### Crystals of two elements: density and volume per atom

Here are calculated values for 8 crystals of two elements, covering density and volume per atom, obtained with LDA using ABINIT 10.8.3.

```
crystal	density (g/cm³)	volume per atom (Å³)
LiH (rock salt)	0.9	7.5
TiC (rock salt)	5.1	9.7
BP (zinc blende)	3.1	11.3
HfC (rock salt)	13.3	11.9
ZrC (rock salt)	6.8	12.5
Ta2N (CdI2 type)	16.1	13.0
CuAu (R-3m)	15.4	14.1
PtTe (NiAs type)	12.6	21.2
```

On the whole, a higher density goes along with a larger volume per atom in this set. One pair that goes against the trend is Ta2N and PtTe. The density is 16.1 g/cm³ for Ta2N and 12.6 g/cm³ for PtTe, while the volume per atom is 13.0 Å³ and 21.2 Å³, so the volume per atom of Ta2N is smaller despite its higher density. For reference, density equals mean atomic mass over volume per atom. If the mass is in u and the volume in Å³, a factor of 1.6605 converts the result to g/cm³. The volume per atom spans from 7.5 Å³ for LiH up to 21.2 Å³ for PtTe.